Below are the Fermi velocity, degree of spin polarisation near the Fermi level, net spin moment per atom and density of states near the Fermi level of 13 crystals of space group Pmm2. All values were calculated with r2SCAN using VASP 6.6.1. For the geometry, we relied on structures relaxed earlier with PBE. As a caveat, this kind of calculation does not show which of these crystals can be made, and some exist only on paper.

| crystal | mean Fermi velocity (×10⁵ m/s) | degree of spin polarisation (%) | net moment per atom (μB) | DOS within 0.2 eV of the Fermi level (states/eV per atom) |
|---|---|---|---|---|
| Co2NiPd | 2.95 | 70.6 | 1.2 | 1.0 |
| Co2NiAg | 2.96 | 68.7 | 1.1 | 0.9 |
| MnCo2Au | 2.65 | 63.7 | 1.9 | 0.8 |
| CoNiPd2 | 3.54 | 70.9 | 0.9 | 0.8 |
| Co2NiIr | 3.06 | 37.3 | 1.3 | 0.8 |
| Co2NiRh | 3.25 | 57.9 | 1.4 | 0.8 |
| MnNi2Au | 3.22 | 59.5 | 1.3 | 0.7 |
| CoNiCu2 | 3.73 | 48.5 | 0.6 | 0.7 |
| ZnFeNiAu | 3.81 | 57.8 | 0.9 | 0.6 |
| TaCrN2 | 1.64 | 87.2 | 0.2 | 0.5 |
| TiSiSnC | 3.78 | 33.6 | 0.4 | 0.4 |
| CoNiSi2 | 5.18 | 30.2 | 0.1 | 0.2 |
| KTiTeO | 2.12 | 52.0 | 0.3 | 0.2 |

The net spin moment per atom ranges from 0.1 μB for CoNiSi2 up to 1.9 μB for MnCo2Au. On the whole, the net spin moment per atom follows the density of states near the Fermi level upward, although some crystals may not fit the trend. Co2NiPd and MnCo2Au go against this. The density of states near the Fermi level of Co2NiPd is higher (1.0 states/eV per atom versus 0.8 states/eV per atom), but its net spin moment per atom, 1.2 μB, is smaller than the 1.9 μB of MnCo2Au. Splitting the table, we find a mean net spin moment per atom of 1.4 μB for the 3 crystals that contain gold and 0.8 μB for the others.